Crystals with the Heusler structure: volume per atom and density

For 17 crystals with the Heusler structure, I computed the volume per atom and density with the unnamed code at the r2SCAN level, and the results are collected in the following table. I obtained the mean atomic mass from the formula, not from the calculations.

```
crystal  mean atomic mass (u)  volume per atom (Å³)  density (g/cm³)
TaAlCo2                 81.45                12.974            10.42
Mg2AgAu                 88.36                17.636             8.32
TaRu2Sn                125.45                15.970            13.04
AlCu2Pt                 87.29                13.080            11.08
RbK2Bi                  93.16                40.991             3.77
MnAlCo2                 49.95                11.340             7.31
LiAl2Co                 29.96                12.272             4.05
LiGa2Ge                 54.75                17.644             5.15
LiPd2Ge                 73.10                13.680             8.87
Ti2RuMo                 73.19                14.978             8.11
Al2CoCu                 44.11                12.047             6.08
Ta2CdMo                142.56                17.693            13.38
TiFe2Si                 46.91                11.240             6.93
LaInAg2                117.37                23.326             8.36
ScZn2Ru                 69.20                15.109             7.61
MgNi2Sn                 65.10                14.260             7.58
TiFe2C                  42.89                 9.547             7.46
```

RbK2Bi has the largest volume per atom in the table, at 40.991 Å³, while TiFe2C has the smallest, at 9.547 Å³. Where one crystal has a higher mean atomic mass than another, its volume per atom is in most cases larger too. The tendency does not hold for AlCu2Pt and LiGa2Ge. The mean atomic mass is 87.29 u for AlCu2Pt and 54.75 u for LiGa2Ge, so it is higher for AlCu2Pt, whereas the volume per atom of AlCu2Pt (13.080 Å³) is smaller than that of LiGa2Ge (17.644 Å³).